I used VASP with TPSS to calculate the effective electron mass, mean nearest-neighbour distance and effective hole mass of 11 crystals that contain germanium. The table collects the results.

\begin{tabular}{lrrrr}
\hline
crystal & structure & electron mass (mₑ) & mean nearest-neighbour distance (Å) & hole mass (mₑ) \\
\hline
KGeSb & P6\_3mc & 0.07 & 2.965 & 0.280 \\
ZnGeO3 & R3c & 0.21 & 1.921 & 2.593 \\
SiGe2SnO8 & Imm2 & 0.24 & 1.859 & 1.334 \\
GeO2 & Pbca & 0.24 & 1.880 & 4.574 \\
Si4GePbN8 & R3m & 0.32 & 1.888 & 0.957 \\
GeC & wurtzite & 0.33 & 1.973 & 0.454 \\
HfSi4GeN8 & R3m & 0.33 & 1.866 & 0.635 \\
GeC & R3m & 0.34 & 2.001 & 0.364 \\
Sr2HfGeO6 & Fm-3m & 0.36 & 2.110 & 1.144 \\
Y2SiGeO7 & Cm & 0.48 & 1.790 & 2.895 \\
ScTaGe2O6 & Amm2 & 0.54 & 1.933 & 0.812 \\
\hline
\end{tabular}

Crystals with a larger mean nearest-neighbour distance mostly have a smaller effective hole mass. One deviation concerns ZnGeO3 and HfSi4GeN8: with 1.921 Å against 1.866 Å, ZnGeO3 has the larger mean nearest-neighbour distance, yet its effective hole mass, 2.593 mₑ, is larger than the 0.635 mₑ of HfSi4GeN8.

The same break occurs between GeO2 and SiGe2SnO8, too. In my data GeO2 has a mean nearest-neighbour distance of 1.880 Å and SiGe2SnO8 one of 1.859 Å, so the mean nearest-neighbour distance of GeO2 is larger. Even so, the effective hole mass of GeO2 comes out at 4.574 mₑ, which is larger than the 1.334 mₑ of SiGe2SnO8. A similar mean nearest-neighbour distance does not mean a similar effective hole mass here: GeO2 (1.880 Å) and HfSi4GeN8 (1.866 Å) have an effective hole mass of 4.574 mₑ and 0.635 mₑ. In this table the largest mean nearest-neighbour distance belongs to KGeSb, with 2.965 Å, and the smallest mean nearest-neighbour distance to Y2SiGeO7, with 1.790 Å.